**Table of formation energy, volume per atom and maximum atomic spin moment for crystals of space group P2_1/c**

Below are formation energy, volume per atom and maximum atomic spin moment of 8 crystals of space group P2_1/c. All values were calculated in VASP with PBE+U.

```
crystal      formation energy (eV/atom)  volume per atom (Å³)  max. spin moment of an atom (μB)
Ca2MnB2O6                        -3.001                  12.2                               4.6
Co2AgP2O8                        -1.997                  12.4                               2.8
La2CrFeO6                        -3.026                  12.4                               4.3
Fe2Ni2Bi2O9                      -1.376                  13.8                               4.3
Na3MnO3                          -1.776                  14.3                               3.7
GdNiSi                           -0.754                  18.1                               6.9
EuPt2Ge2                         -0.809                  20.0                               6.7
Na2EuP2C                         -0.202                  23.9                               6.7
```

- Volume per atom and formation energy tend to rise together.
- The trend does not hold for La2CrFeO6 and Ca2MnB2O6. La2CrFeO6 has the larger volume per atom, 12.4 Å³ against 12.2 Å³, but its formation energy is lower, -3.026 eV/atom against -3.001 eV/atom.
- The mean formation energy is -2.235 eV/atom among the 5 crystals that contain oxygen and -0.588 eV/atom among the others.